For 10 crystals that contain ruthenium we calculated the elastic constant C44, mean nearest-neighbour distance, elastic constant C11 and transverse speed of sound with SevenNet-l3i5 in SevenNet 0.13.0, and the results are gathered in the table below.

```
crystal,structure,C44 (GPa),mean nearest-neighbour distance (Å),C11 (GPa),transverse speed of sound (km/s)
MgRuN2,R3m,14.50,1.9307,202.8,2.1
ScTiRuBiO6,R3,33.44,2.0254,209.1,2.2
Ga2Ru,P4/mmm,39.57,2.5546,228.7,2.4
Ni5CuRu,P-6m2,46.75,2.4905,292.7,2.6
Sr2CaRu3O9,P4/mmm,50.57,2.1394,227.7,3.0
RbLaRu2O6,P4/mmm,61.58,2.1497,270.4,3.1
Co2NiRu2,R3m,66.48,2.5259,317.5,2.8
Ba2ZrRuO6,Fm-3m,67.54,2.2215,283.8,3.5
Ti3Ru5,Im-3m,70.26,2.6638,336.1,2.7
Ba2TiRuO6,Fm-3m,86.73,2.1799,267.3,3.6
```

The highest elastic constant C11 in the table belongs to Ti3Ru5 (336.1 GPa), and the lowest to MgRuN2 (202.8 GPa). The elastic constant C11 and the mean nearest-neighbour distance broadly move together here, with a higher elastic constant C11 typically paired with a larger mean nearest-neighbour distance. The tendency does not hold for Ba2ZrRuO6 and Ga2Ru. Although the elastic constant C11 of Ba2ZrRuO6 is higher (283.8 GPa against 228.7 GPa), its mean nearest-neighbour distance is smaller than that of Ga2Ru (2.2215 Å against 2.5546 Å).